## Young's modulus and bulk modulus in crystals of space group Cm, calculated values

The table lists the Young's modulus and bulk modulus of 12 crystals of space group Cm, calculated with PBEsol in the unnamed code.

| crystal | Young's modulus (GPa) | bulk modulus (GPa) |
|---|---|---|
| Sc2GaIn2N5 | 270.77 | 196.20 |
| YSc2AlN4 | 300.04 | 183.63 |
| Ga5InN6 | 238.93 | 176.88 |
| CdCu2SnSeS3 | 65.54 | 71.61 |
| ZnCd2Hg2S5 | 52.37 | 63.71 |
| CdCu2PbTeS3 | 49.44 | 61.79 |
| Mg2CdHg3S6 | 45.25 | 59.19 |
| La4C4SO3 | 39.64 | 59.05 |
| In4SbAsP2 | 68.30 | 56.40 |
| Ge2SnTe2Se | 67.05 | 41.95 |
| Cs2LiGaHF5 | 26.76 | 23.62 |
| GaIn3Te2S4 | 29.98 | 18.90 |

Where the bulk modulus is higher, the Young's modulus is usually higher as well. ZnCd2Hg2S5 has a higher bulk modulus than In4SbAsP2 (63.71 GPa against 56.40 GPa). Its Young's modulus, at 52.37 GPa, is nevertheless lower than the 68.30 GPa of In4SbAsP2. A mean Young's modulus of 269.91 GPa holds for the 3 crystals that contain nitrogen, and one of 49.37 GPa for the others. YSc2AlN4 has the highest Young's modulus in the table (300.04 GPa). The lowest belongs to Cs2LiGaHF5 (26.76 GPa).